**Point defects in crystals that contain sulfur: calculated gap between filled and empty levels and outward shift of the neighbours**

Calculated values of the gap between filled and empty levels and outward shift of the neighbours for 13 point defects in crystals that contain sulfur are summarized below. The calculations used PBE as implemented in GPAW 26.7.0.

| crystal | crystal structure | defect | gap between filled and empty levels (eV) | mean outward shift of neighbours (Å) |
|---|---|---|---|---|
| Zn3CdS4 | P3m1 | Cd-on-S antisite (site 1 of 4), cell of 32 atoms | 0.1 | 0.2 |
| GeS | – | S-on-Ge antisite, sheet, cell of 32 atoms | 1.4 | 0.2 |
| Lu2CdS4 | spinel | Cd vacancy, cell of 27 atoms | 0.0 | 0.0 |
| MoS2 | – | S vacancy, sheet, cell of 35 atoms | 1.1 | 0.0 |
| Ga2SeS | – | S-on-Se antisite, sheet, cell of 36 atoms | 2.0 | 0.0 |
| ZnAlInS4 | R3m | Al-on-Zn antisite, cell of 28 atoms | 0.0 | −0.1 |
| Zn2TeS | P-4m2 | Zn vacancy, cell of 31 atoms | 0.0 | −0.1 |
| NaYS2 | R-3m | Y-on-Na antisite, cell of 28 atoms | 0.0 | −0.1 |
| Zn3SeS2 | Cm | S vacancy (site 1 of 2), +1.2% biaxial strain in the (11-20) plane, cell of 23 atoms | 1.2 | −0.2 |
| CsGaS2 | C2/c | S vacancy, cell of 31 atoms | 2.2 | −0.2 |
| Ge7Te4SeS2 | Cm | Te vacancy (site 4 of 4), cell of 41 atoms | 0.3 | −0.2 |
| Ba4In2Te2S5 | P4/mbm | In vacancy, cell of 25 atoms | 0.0 | −0.2 |
| SiGe3S8 | C2 | S vacancy (site 2 of 4), cell of 23 atoms | 1.5 | −0.4 |

A mean gap between filled and empty levels of 0.1 eV is found for the 3 crystals that contain tellurium, compared with 1.0 eV for the rest. The outward shift of the neighbours does not follow the gap between filled and empty levels in any evident way here.